Calculated density, density of states near the Fermi level and volume per atom across crystals of space group R3m

Using vdW-DF-C09 in SIESTA, we calculated the density, density of states near the Fermi level and volume per atom of 7 crystals of space group R3m, and the results are listed below. For mean atomic mass, the formula is all that is needed, so this column is not a calculated property.

| crystal | mean atomic mass (u) | density (g/cm³) | DOS within 0.2 eV of the Fermi level (states/eV per atom) | volume per atom (Å³) |
|---|---|---|---|---|
| Hf3N2 | 112.7 | 13.64 | 0.57 | 13.7 |
| SnSeS | 76.6 | 5.58 | 0.36 | 22.8 |
| GeBiSbSe4 | 102.8 | 6.73 | 0.36 | 25.3 |
| GaSbTe3 | 114.9 | 6.55 | 0.33 | 29.1 |
| AlBSbN | 43.4 | 4.89 | 0.14 | 14.7 |
| InBSbN | 65.3 | 6.19 | 0.12 | 17.5 |
| GaBSbN | 54.1 | 5.84 | 0.12 | 15.4 |

A higher mean atomic mass mostly comes with a higher density of states near the Fermi level in this table, though not in every case. Counterexample: GaSbTe3, mean atomic mass 114.9 u, density of states near the Fermi level 0.33 states/eV per atom, against SnSeS, mean atomic mass 76.6 u, density of states near the Fermi level 0.36 states/eV per atom. The mean atomic mass is higher for GaSbTe3, the density of states near the Fermi level lower.

Splitting the table, the 3 entries that contain boron come out at a mean density of states near the Fermi level of 0.13 states/eV per atom, compared with 0.40 states/eV per atom for the remainder. The mean atomic mass of Hf3N2 is 112.7 u, almost the same as the 114.9 u of GaSbTe3. Their density of states near the Fermi level values are clearly apart, though, at 0.57 states/eV per atom and 0.33 states/eV per atom.